### Densities of states near the Fermi level for a set of crystals that contain ruthenium

Listed below are 8 crystals that contain ruthenium together with their densities of states near the Fermi level, as calculated in SIESTA at the WC level. We take the structures as relaxed with PBE, a separate method from the one behind the tabulated values. Bear in mind that the mean atomic mass is a property of the formula alone and not an output of the calculations. Some of these crystals exist only on paper, and calculations of this kind do not show whether all of them can be made.

| crystal | mean atomic mass (u) | DOS within 0.2 eV of the Fermi level (states/eV per atom) |
|---|---|---|
| Ni2RuMo3Si3 (P3m1) | 66 | 0.3 |
| NaRu2BiO6 (P4mm) | 53 | 0.5 |
| Pd2RuMo3Si3 (P3m1) | 76 | 0.5 |
| LaRu2Si2 (I4/mmm) | 79 | 0.4 |
| MnRu3 (Pmmm) | 90 | 1.1 |
| Co2RuMo3Si3 (P3m1) | 66 | 0.6 |
| Pt2RuMo3Si3 (P3m1) | 96 | 0.4 |
| NbRuCN (P3m1) | 55 | 0.6 |

Of the crystals listed, MnRu3 has the highest density of states near the Fermi level (1.1 states/eV per atom) and Ni2RuMo3Si3 the lowest (0.3 states/eV per atom). Knowing the mean atomic mass of a crystal here tells us little about its density of states near the Fermi level. The series Ni2RuMo3Si3 0.3 states/eV per atom, Pd2RuMo3Si3 0.5 states/eV per atom, Pt2RuMo3Si3 0.4 states/eV per atom replaces one element by the next one down its group, and the density of states near the Fermi level goes up at some steps and down at others.